Density of states near the Fermi level, Fermi velocity and mean nearest-neighbour distance for a set of crystals of two elements

The table lists the density of states near the Fermi level, Fermi velocity and mean nearest-neighbour distance of 12 crystals of two elements, calculated with MS2 in GPAW.

| crystal | structure | DOS within 0.2 eV of the Fermi level (states/eV per atom) | mean Fermi velocity (×10⁵ m/s) | mean nearest-neighbour distance (Å) |
|---|---|---|---|---|
| TiV | WC type | 1.6 | 2.6 | 2.77 |
| Os3Si | Fm-3m | 1.3 | 2.9 | 2.61 |
| ScAg | CsCl type | 0.7 | 5.2 | 2.95 |
| FePt | P4/mmm | 0.6 | 5.6 | 2.67 |
| HgSe | rock salt | 0.5 | 6.3 | 2.85 |
| GaNi3 | Cu3Au type | 0.4 | 3.3 | 2.50 |
| CoSi2 | fluorite | 0.3 | 7.7 | 2.31 |
| Cu3Sb | Fm-3m | 0.3 | 6.5 | 2.65 |
| Pt3Sn | Cu3Au type | 0.3 | 3.3 | 2.82 |
| NiSi2 | fluorite | 0.3 | 6.3 | 2.34 |
| TiRu | CsCl type | 0.2 | 7.4 | 2.65 |
| LuBi | rock salt | 0.2 | 7.7 | 3.06 |

At 3.06 Å, the mean nearest-neighbour distance of LuBi is the largest in the table. At 2.31 Å, that of CoSi2 is the smallest. In this table, density of states near the Fermi level and mean nearest-neighbour distance show no clear relation.